### Notes on crystals that contain magnesium: formation energy, band gap and volume per atom

The following 12 crystals that contain magnesium were calculated with PBEsol. The program was VASP. The table shows their formation energy, band gap and volume per atom. The column for mean atomic mass is taken from the formula alone, not from the calculations.

```json
[
  {"crystal": "MgB12C2 (R-3m)", "mean atomic mass (u)": 11.9, "formation energy (eV/atom)": -0.03, "band gap (eV)": 0.000, "volume per atom (Å³)": 7.7},
  {"crystal": "MgAl4CoO8 (F-43m)", "mean atomic mass (u)": 22.8, "formation energy (eV/atom)": -2.77, "band gap (eV)": 0.838, "volume per atom (Å³)": 9.5},
  {"crystal": "MgAl (Imma)", "mean atomic mass (u)": 25.6, "formation energy (eV/atom)": 0.02, "band gap (eV)": 0.000, "volume per atom (Å³)": 19.0},
  {"crystal": "BaLi2MgP2O8 (P-3)", "mean atomic mass (u)": 26.1, "formation energy (eV/atom)": -2.73, "band gap (eV)": 5.849, "volume per atom (Å³)": 11.1},
  {"crystal": "Mg5TeSe2S2 (R3m)", "mean atomic mass (u)": 47.1, "formation energy (eV/atom)": -1.19, "band gap (eV)": 1.220, "volume per atom (Å³)": 25.9},
  {"crystal": "MgNi4Si (P-6m2)", "mean atomic mass (u)": 47.9, "formation energy (eV/atom)": -0.28, "band gap (eV)": 0.000, "volume per atom (Å³)": 11.3},
  {"crystal": "Mg2GePbO4 (Cm)", "mean atomic mass (u)": 49.1, "formation energy (eV/atom)": -1.72, "band gap (eV)": 1.560, "volume per atom (Å³)": 13.1},
  {"crystal": "Mg2GaAuS4 (I-42m)", "mean atomic mass (u)": 55.4, "formation energy (eV/atom)": -0.90, "band gap (eV)": 1.417, "volume per atom (Å³)": 21.5},
  {"crystal": "LaMg2Te3F (P-6m2)", "mean atomic mass (u)": 84.2, "formation energy (eV/atom)": -1.66, "band gap (eV)": 1.394, "volume per atom (Å³)": 24.8},
  {"crystal": "CsKMgTe2 (P-4m2)", "mean atomic mass (u)": 90.3, "formation energy (eV/atom)": -0.71, "band gap (eV)": 1.277, "volume per atom (Å³)": 40.8},
  {"crystal": "MgSn3 (Cu3Au type)", "mean atomic mass (u)": 95.1, "formation energy (eV/atom)": -0.08, "band gap (eV)": 0.000, "volume per atom (Å³)": 24.9},
  {"crystal": "MgAuPd6 (P4/mmm)", "mean atomic mass (u)": 107.5, "formation energy (eV/atom)": -0.26, "band gap (eV)": 0.000, "volume per atom (Å³)": 15.0}
]
```

We may divide the table into two groups. The 3 crystals that contain oxygen have a mean band gap of 2.749 eV. The others have one of 0.590 eV. The band gap and the formation energy tend to move in opposite directions. Where the band gap is larger, the formation energy is mostly lower. Not every pair follows this. Mg2GaAuS4 has a band gap of 1.417 eV, and MgAl4CoO8 one of 0.838 eV. The formation energy of Mg2GaAuS4 is higher, however, at -0.90 eV/atom compared with -2.77 eV/atom.